Below are the defect formation energy and maximum shift of a host atom of 14 point defects in crystals that contain tellurium, obtained from PET-MAD-S 1.6 calculations in UPET 0.3.1.

```
crystal      crystal structure                                                                       defect  defect formation energy (eV)  max. shift of a host atom (Å)
PbTe                 rock salt                                          Te-on-Pb antisite, cell of 32 atoms                          1.00                           0.01
BiSbTe2Se                    –                                   Te-on-Se antisite, sheet, cell of 35 atoms                          0.41                           0.11
GeSnTeSe                   R3m                                          Te-on-Se antisite, cell of 28 atoms                          0.34                           0.12
Zn4Te2SeS                P-42m                                           Te-on-S antisite, cell of 32 atoms                          0.67                           0.22
LiSbTe2                   R-3m  Li-on-Sb antisite, −1% biaxial strain in the (0001) plane, cell of 28 atoms                         −1.16                           0.25
Ge3SnTe2Se2                 Pm                            Te-on-Se antisite (3-fold site), cell of 32 atoms                          0.40                           0.33
HfTeS                        –                                          Te vacancy, sheet, cell of 35 atoms                          1.90                           0.35
RbTlTe                    Pnma                                            Tl interstitial, cell of 25 atoms                          1.07                           0.42
PdTe                    P4_2/m                                                 Te vacancy, cell of 31 atoms                          2.74                           0.55
Ge2TeS                      Cm                    S-on-Ge antisite (next to 2 S and 1 Te), cell of 36 atoms                          0.65                           0.82
InAgTeSe            I2_12_12_1                                            In interstitial, cell of 33 atoms                          1.19                           1.58
GaTe                         –                                          Ga vacancy, sheet, cell of 35 atoms                          1.08                           1.67
PdPtTe4                 P2_1/c                                            Ar interstitial, cell of 25 atoms                          3.79                           2.51
ZnHg4Te5                   R3m                                   Te vacancy (site 3 of 5), cell of 29 atoms                          1.61                           2.54
```

- The Ar interstitial in PdPtTe4 has the highest defect formation energy in the table, at 3.79 eV, and the Li-on-Sb antisite in LiSbTe2 the lowest, at −1.16 eV.
- Ordered by defect formation energy, the crystals fall roughly into the same order of maximum shift of a host atom.
- The trend does not hold for the Te-on-Pb antisite in PbTe relative to the Li-on-Sb antisite in LiSbTe2. The defect formation energy is higher for the Te-on-Pb antisite in PbTe (1.00 eV) than for the Li-on-Sb antisite in LiSbTe2 (−1.16 eV), while the maximum shift of a host atom is smaller for the Te-on-Pb antisite in PbTe (0.01 Å) than for the Li-on-Sb antisite in LiSbTe2 (0.25 Å).
- With a defect formation energy of 1.07 eV, the Tl interstitial in RbTlTe nearly matches the Ga vacancy in GaTe at 1.08 eV, yet the maximum shift of a host atom differs markedly, 0.42 Å against 1.67 Å.

The defects are neutral, and their energies refer to atoms exchanged with the pure elements.